### Calculated density of states near the Fermi level and formation energy of crystals that contain nickel

The density of states near the Fermi level and formation energy of 9 crystals that contain nickel were calculated with PBEsol in VASP and are tabulated below. Mean atomic mass is fixed by the formula and needs no calculation.

```
crystal      structure  mean atomic mass (u)  DOS within 0.2 eV of the Fermi level (states/eV per atom)  formation energy (eV/atom)
Co2Ni3Pt3         P4mm                 109.9                                                        1.4                     −0.0119
Mn3Co3Ni2N2      P-4m2                  48.7                                                        1.0                     −0.1487
LaNi2SiGe         I4mm                  71.4                                                        0.8                     −0.7818
NiPb2N2         I4/mmm                 100.2                                                        0.8                      0.5707
Ni3C              R-3c                  47.0                                                        0.6                      0.0104
ZrNi4Cu          F-43m                  64.9                                                        0.6                     −0.3805
V2NiSi6           Immm                  36.6                                                        0.5                     −0.3025
NiPdSi           P-62m                  64.4                                                        0.2                     −0.6982
Al6CoNiCu2        P3m1                  40.7                                                        0.2                     −0.4298
```

The mean atomic mass broadly follows the density of states near the Fermi level: crystals whose density of states near the Fermi level is higher mostly have a higher mean atomic mass. The tendency does not hold for Mn3Co3Ni2N2 and ZrNi4Cu: the density of states near the Fermi level of Mn3Co3Ni2N2 is higher (1.0 states/eV per atom against 0.6 states/eV per atom), while its mean atomic mass is lower (48.7 u against 64.9 u).